Calculated effective hole mass and band gap of crystals of four elements

For 11 crystals of four elements, the effective hole mass and band gap below were calculated with r2SCAN+D4 using VASP. Structures had been relaxed with r2SCAN before these calculations.

```
crystal       structure  hole mass (mₑ)  band gap (eV)
AlGa4As4P          Imm2             0.2          1.426
Zn2Cd9HgS12          Cm             0.4          1.497
Mg3Zn2CdTe6        P3m1             0.4          1.631
MgCd2HgS4         I-42m             0.5          1.610
Mg3Zn2CdSe6        P3m1             0.5          1.848
Cs2Tl2Br3Cl3       Fmm2             0.5          0.863
ZnInSiN3             Cc             0.8          1.983
MgInSiN3             Cc             1.0          2.516
AlInCu2O4          P2/m             1.2          1.400
Mg3Zn2CdO6         P3m1             1.3          1.419
SrCaC2O6         Pmc2_1             4.0          5.466
```

In this table, the effective hole mass does not follow the band gap in any clear way.